**Table of outward shift of the neighbours, maximum shift of a host atom and defect formation energy for point defects in crystals that contain arsenic**

The table below lists the outward shift of the neighbours, maximum shift of a host atom and defect formation energy of 18 point defects in crystals that contain arsenic, calculated with MACE-MPA-0+D3(BJ) in MACE 0.3.16.

```
crystal      crystal structure                                                      defect  mean outward shift of neighbours (Å)  max. shift of a host atom (Å)  defect formation energy (eV)
Al7Sb2As2P3                R3m                  As vacancy (site 2 of 2), cell of 55 atoms                                 -0.43                           0.48                           3.2
AlAs               zinc blende                                Al vacancy, cell of 31 atoms                                 -0.28                           0.28                           3.5
Al3SbAsP                    Cm   Al vacancy (next to 1 As, 1 P and 2 Sb), cell of 53 atoms                                 -0.27                           0.45                           2.0
Al5AsP4                    R3m                  Al vacancy (site 3 of 5), cell of 69 atoms                                 -0.15                           0.17                           3.6
In2SbAs                   P3m1                         As-on-Sb antisite, cell of 36 atoms                                 -0.13                           0.14                          -0.3
Li3As                   P6/mmm                  Li vacancy (6-fold site), cell of 31 atoms                                 -0.09                           0.24                           0.9
In4AsPN2                 I-42m                          P-on-As antisite, cell of 32 atoms                                 -0.07                           0.08                          -0.1
GaAs               zinc blende                         Ga-on-As antisite, cell of 32 atoms                                 -0.02                           0.02                           0.7
GaInAs2                   P3m1          Ga-on-As antisite (next to 4 In), cell of 32 atoms                                 -0.02                           0.09                           1.2
B6As                      R-3m                                As vacancy, cell of 55 atoms                                  0.05                           0.12                           4.4
Al3BAs2P2                 P3m1  Al-on-As antisite (next to 1 Al and 3 B), cell of 32 atoms                                  0.05                           0.07                           0.7
AlGa5As3P3                Pmm2            Ga-on-P antisite (site 1 of 3), cell of 24 atoms                                  0.07                           0.10                           1.5
Al5GaAs2P4                P3m1          Al-on-As antisite (next to 4 Al), cell of 36 atoms                                  0.08                           0.12                           2.9
CdSnAs2                  I-42d                         Cd-on-As antisite, cell of 32 atoms                                  0.12                           0.64                           1.1
Al3Sb2As                  Imm2                         Sb-on-As antisite, cell of 30 atoms                                  0.16                           0.16                           0.7
Al5GaAs6                  Pmm2                  Al vacancy (site 3 of 3), cell of 23 atoms                                  0.17                           0.77                           3.6
CoAs3                     Im-3                         As-on-Co antisite, cell of 32 atoms                                  0.21                           0.24                           3.4
B6AsP5                      Cm                   P vacancy (site 4 of 5), cell of 35 atoms                                  0.29                           0.31                           4.4
```

Plotting the defect formation energy against the outward shift of the neighbours for these entries gives no recognizable trend. Reading down the outward shift of the neighbours column, the largest value is that of the P vacancy in B6AsP5, 0.29 Å, and the smallest value is that of the As vacancy in Al7Sb2As2P3, -0.43 Å. The 4 crystals that contain antimony have a mean outward shift of the neighbours of -0.17 Å. The others have a mean of 0.03 Å. The defects are neutral, and their energies refer to atoms exchanged with the pure elements.